### Computed ionisation energy, electron affinity and band gap of films with (100) faces that contain oxygen

Calculations with r2SCAN, performed in VASP, yield the ionisation energy, electron affinity and band gap of the 6 films with (100) faces that contain oxygen listed below. Before these calculations, the structures were relaxed with LDA.

```
crystal,crystal structure,film,ionisation energy (eV),electron affinity (eV),band gap (eV)
Mg2ZnO3(100),P2_1/m,5.1 Å,6.607,5.189,1.4
SiGeO4(100),P-42_1m,8.5 Å,8.867,5.036,3.8
SnO2(100),I4_1/amd,8.0 Å,7.127,5.008,2.1
TiSnO4(100),I-4m2,5.7 Å,6.587,4.044,2.5
ZrO2(100),Pca2_1,7.8 Å,7.652,3.584,4.1
ZrHfO4(100),Pmmn,7.1 Å,5.949,1.927,4.0
```

The largest electron affinity in the table belongs to Mg2ZnO3(100), with 5.189 eV, and the smallest to ZrHfO4(100), with 1.927 eV. A larger band gap goes, as a rule, with a smaller electron affinity. The tendency does not hold for SiGeO4(100) and SnO2(100). With a band gap of 3.8 eV, SiGeO4(100) exceeds SnO2(100) (2.1 eV), but the electron affinity of SiGeO4(100), 5.036 eV, is larger than that of SnO2(100), 5.008 eV.